A table of longitudinal speed of sound, minimum optical phonon frequency and elastic constant C13 for crystals of space group P-6m2 that contain copper

I calculated the longitudinal speed of sound, minimum optical phonon frequency and elastic constant C13 of 17 crystals of space group P-6m2 that contain copper with PET-OMat-S, using UPET, and the values are collected below.

| crystal | longitudinal speed of sound (km/s) | min. optical phonon at Γ (cm⁻¹) | C13 (GPa) |
|---|---|---|---|
| Co2CuAg | 4.80 | 61 | 76 |
| NdFeCuSi3 | 5.76 | 123 | 76 |
| Cu2SnBi | 3.46 | 80 | 52 |
| Ni2CuMo | 5.13 | 97 | 123 |
| Co5Cu3 | 5.42 | 50 | 91 |
| CoNi4Cu5 | 5.47 | 38 | 96 |
| CoCuPt2 | 4.46 | 54 | 127 |
| CuAuSn2 | 3.29 | 43 | 51 |
| InCu2Sb | 3.93 | 108 | 62 |
| CoCuRu2 | 5.82 | 93 | 116 |
| Cu2BiSb | 3.32 | 61 | 57 |
| Ni2CuRu | 5.53 | 94 | 130 |
| Co3Cu | 5.51 | 88 | 92 |
| CoCuAg2 | 4.17 | 55 | 78 |
| Ba2CuAuAs2 | 3.59 | 57 | 30 |
| Ni2CuPt | 4.83 | 68 | 126 |
| Cu7Rh | 4.41 | -73 | 63 |

CoCuRu2 has the highest longitudinal speed of sound in the table (5.82 km/s), and CuAuSn2 has the lowest longitudinal speed of sound (3.29 km/s). Most crystals with a higher longitudinal speed of sound also have a higher elastic constant C13. NdFeCuSi3 and CoCuPt2 go against this. NdFeCuSi3 has the higher longitudinal speed of sound of the two (5.76 km/s against 4.46 km/s), but its elastic constant C13 of 76 GPa is lower than the 127 GPa of CoCuPt2. In the table, a negative phonon frequency stands for an imaginary one. Where one appears, the structure is not stable in this form.